Calculated density of states near the Fermi level and Fermi velocity for crystals that contain hafnium

For 9 crystals that contain hafnium I calculated the density of states near the Fermi level and Fermi velocity with revTPSS, using VASP, and collected the results in the table below. Before these calculations, the structures had been relaxed with a different method, PBE.

| crystal | structure | DOS within 0.2 eV of the Fermi level (states/eV per atom) | mean Fermi velocity (×10⁵ m/s) |
|---|---|---|---|
| Hf2GeSn | P3m1 | 0.8 | 4.9 |
| HfSiSnC | Pmm2 | 0.7 | 3.2 |
| HfWSi2 | P4/mmm | 0.6 | 3.9 |
| BaHfGeCl | R3m | 0.6 | 3.6 |
| BaHfSiCl | R3m | 0.5 | 4.1 |
| YHfRu2 | P4/mmm | 0.4 | 7.0 |
| BaHfCCl | R3m | 0.4 | 5.1 |
| ZrHfN2 | P4/mmm | 0.3 | 9.9 |
| ZrHfCN | R3m | 0.2 | 8.5 |

There is a general tendency for the density of states near the Fermi level to be lower when the Fermi velocity is higher, but it is a tendency, not a strict rule. Hf2GeSn and BaHfGeCl go against the trend. The Fermi velocity is higher for Hf2GeSn (4.9 ×10⁵ m/s versus 3.6 ×10⁵ m/s), but the density of states near the Fermi level of Hf2GeSn (0.8 states/eV per atom) is higher than that of BaHfGeCl (0.6 states/eV per atom).